The table lists the formation energy and minimum optical phonon frequency of 19 crystals that contain zirconium, calculated with SevenNet-l3i5+D3(BJ) in SevenNet. The mean atomic mass follows directly from the formula and is not a calculated value.

| crystal | formation energy (eV/atom) | mean atomic mass (u) | min. optical phonon at Γ (cm⁻¹) |
|---|---|---|---|
| Zr3Hf2O10 (R-3m) | −3.43 | 52.7 | 65.0 |
| Zr4HfO10 (I4/mmm) | −3.40 | 46.9 | 68.2 |
| KLaZr2O6 (Amm2) | −3.22 | 45.6 | −35.5 |
| NaLaZr2O6 (I-42m) | −3.18 | 44.0 | −129.6 |
| CaZrAl2O6 (R32) | −3.14 | 28.1 | −183.3 |
| Na2La2Zr3O10 (I4/mmm) | −3.05 | 44.6 | −135.0 |
| Sc2ZrPbO6 (R32) | −2.88 | 48.4 | −229.8 |
| Sr2ZrSnO6 (I4/m) | −2.85 | 48.1 | −91.3 |
| Sc2ZrGeO7 (Cmc2_1) | −2.83 | 33.3 | −86.2 |
| KZr2AlO6 (Pmmm) | −2.81 | 34.5 | 36.4 |
| NaZr2AlO6 (Pmm2) | −2.80 | 32.8 | −197.0 |
| ZrHfCl4F4 (P2) | −2.77 | 48.8 | 36.0 |
| Zr2GeO6 (P-3m1) | −2.59 | 39.0 | −162.6 |
| Mg2ZrHfO6 (P4/mmm) | −2.55 | 41.4 | −286.7 |
| ZrZnO3 (R3c) | −2.54 | 40.9 | 80.8 |
| Zr2TiPb3O9 (Amm2) | −2.43 | 66.4 | −156.3 |
| ZrTiPb2O6 (P4/mmm) | −2.38 | 64.9 | −231.2 |
| BaZrSn2O7 (Imma) | −2.35 | 52.5 | −161.5 |
| ZrHf3N4Cl4 (Cm) | −1.99 | 68.7 | 89.0 |

At 89.0 cm⁻¹, the minimum optical phonon frequency of ZrHf3N4Cl4 is the highest. At −286.7 cm⁻¹, that of Mg2ZrHfO6 is the lowest. No clear link between formation energy and minimum optical phonon frequency appears in these data. The mean minimum optical phonon frequency is −205.8 cm⁻¹ among the 3 crystals that contain lead and −68.3 cm⁻¹ among the rest.

Where a frequency in the table is negative, it is imaginary, so the structure cannot be stable in this form. Some of these crystals exist only on paper, and calculations like these do not show which can be made.